### Density of states near the Fermi level, formation energy and volume per atom of crystals that contain nitrogen

I ran r2SCAN calculations in the unnamed plane-wave code for 8 crystals that contain nitrogen, and the table collects their density of states near the Fermi level, formation energy and volume per atom.

| crystal | DOS within 0.2 eV of the Fermi level (states/eV per atom) | formation energy (eV/atom) | volume per atom (Å³) |
|---|---|---|---|
| RuWN (P4/nmm) | 0.672 | -0.069 | 11.501 |
| TiNbCN (Pmm2) | 0.648 | -0.816 | 10.767 |
| VWN (R3m) | 0.583 | -0.541 | 11.254 |
| Nb2MoCN2 (P3m1) | 0.515 | -0.693 | 10.754 |
| WMoN (Imma) | 0.487 | -0.236 | 12.129 |
| Ti2TaC2N (P-3m1) | 0.333 | -1.282 | 10.268 |
| Ti2CN (Pmmn) | 0.277 | -1.538 | 9.793 |
| AlWCN (P3m1) | 0.228 | -0.337 | 11.817 |

Of all entries, WMoN has the largest volume per atom, at 12.129 Å³, and Ti2CN has the smallest, at 9.793 Å³. As a rule, the larger the volume per atom, the higher the formation energy, although the trend is not strict. TiNbCN does not fit the trend. Compared with Nb2MoCN2, its volume per atom is larger (10.767 Å³ against 10.754 Å³), while its formation energy is lower (-0.816 eV/atom against -0.693 eV/atom). The 4 crystals that contain tungsten have a mean volume per atom of 11.675 Å³. The others average 10.396 Å³.